Using CP2K 2026.2 and PBE+D3, we calculated the band gap and mean nearest-neighbour distance of 16 crystals of space group C2, and the table that follows lists them for each crystal.

```
crystal       band gap (eV)  mean nearest-neighbour distance (Å)
Si3GeO8                 4.6                                 1.64
GeSnO4                  2.3                                 1.86
MgCdAs2O7               2.1                                 1.80
Zn6TeSe3S2              1.3                                 2.40
Mg2Cd2Te3Se             1.3                                 2.70
Zn6Te2Se3S              1.1                                 2.44
MgGeSn2N4               0.8                                 2.05
Hg3SeS2                 0.8                                 2.44
Bi4S3O3                 0.5                                 2.41
Hg3TeS2                 0.5                                 2.49
TeSe5                   0.4                                 2.50
Cd3SeS2                 0.4                                 2.56
TeSe2                   0.3                                 2.58
Te2Se                   0.2                                 2.75
Ga2In2SbAs2P            0.0                                 2.50
Ag2P2Te5S               0.0                                 2.52
```

If you plot the mean nearest-neighbour distance against the band gap, most points follow a falling trend, so a larger band gap usually means a smaller mean nearest-neighbour distance. Contrary to this tendency, Mg2Cd2Te3Se has a larger band gap than Bi4S3O3 (1.3 eV against 0.5 eV), while its mean nearest-neighbour distance is larger (2.70 Å against 2.41 Å). The mean nearest-neighbour distance ranges from 1.64 Å for Si3GeO8 up to 2.75 Å for Te2Se.